# Crystals of space group C2/m, calculated density and mean nearest-neighbour distance

The table lists the density and mean nearest-neighbour distance of 13 crystals of space group C2/m, calculated with PBEsol in VASP 6.6.1.

| crystal | density (g/cm³) | mean nearest-neighbour distance (Å) |
|---|---|---|
| Li2Cu2AgCl5 | 3.4 | 2.32 |
| Al3Cu | 4.1 | 2.65 |
| Sc2AlN3 | 4.3 | 2.13 |
| K4AgAuAs2 | 4.4 | 2.94 |
| In2S3 | 4.6 | 2.48 |
| Nb3Al8 | 4.7 | 2.70 |
| NbV3O8 | 5.1 | 1.94 |
| CeCO | 6.5 | 1.98 |
| MgHfO3 | 6.7 | 1.96 |
| La3AgAu2O6 | 7.4 | 2.10 |
| Au2P3 | 8.7 | 2.25 |
| WMo3 | 12.7 | 2.72 |
| TaW2Mo | 16.7 | 2.74 |

The density varies without clear dependence on the mean nearest-neighbour distance in this table.